### Computed ionisation energy, minimum direct gap and electron affinity of films with (110) faces

The following 12 films with (110) faces were calculated with r2SCAN+D4 in VASP, and the table reports their ionisation energy, minimum direct gap and electron affinity. Structural relaxation was carried out beforehand with PBE, and the resulting structures were used without further change.

| crystal | crystal structure | film | ionisation energy (eV) | minimum direct gap (eV) | electron affinity (eV) |
|---|---|---|---|---|---|
| CsI(110) | – | 11 Å, Cs at the surface | 5.40 | 4.12 | 1.284 |
| KI(110) | CsCl type | 9.2 Å | 5.23 | 3.69 | 1.541 |
| MgO(110) | zinc blende | 8.2 Å | 5.71 | 3.56 | 2.376 |
| CsTlI2(110) | – | 11 Å, Tl at the surface | 6.05 | 3.18 | 2.887 |
| AlP(110) | – | 8 Å, P at the surface | 6.05 | 2.11 | 4.269 |
| Al2AsP(110) | – | 8 Å, As at the surface | 5.76 | 1.99 | 4.232 |
| AlB2P3(110) | Cmc2_1 | 10.3 Å | 5.33 | 1.90 | 4.064 |
| CsAu(110) | CsCl type | 15.5 Å | 3.92 | 1.73 | 2.275 |
| CdSe(110) | zinc blende | 11.0 Å | 5.98 | 1.59 | 4.390 |
| Al2PN(110) | – | 8 Å, N at the surface | 5.13 | 1.01 | 4.122 |
| CdO(110) | zinc blende | 10.9 Å | 5.92 | 0.69 | 5.226 |
| Al2SbP(110) | – | 8 Å, Sb at the surface | 4.58 | 0.69 | 4.192 |

- The electron affinity is largest for CdO(110) and smallest for CsI(110), with values of 5.226 eV and 1.284 eV respectively.
- In general, the electron affinity falls as the minimum direct gap rises, though not in every case.
- The trend does not hold for AlP(110) and CsAu(110). Although the minimum direct gap of AlP(110) is larger (2.11 eV compared with 1.73 eV), its electron affinity of 4.269 eV is larger than the 2.275 eV of CsAu(110).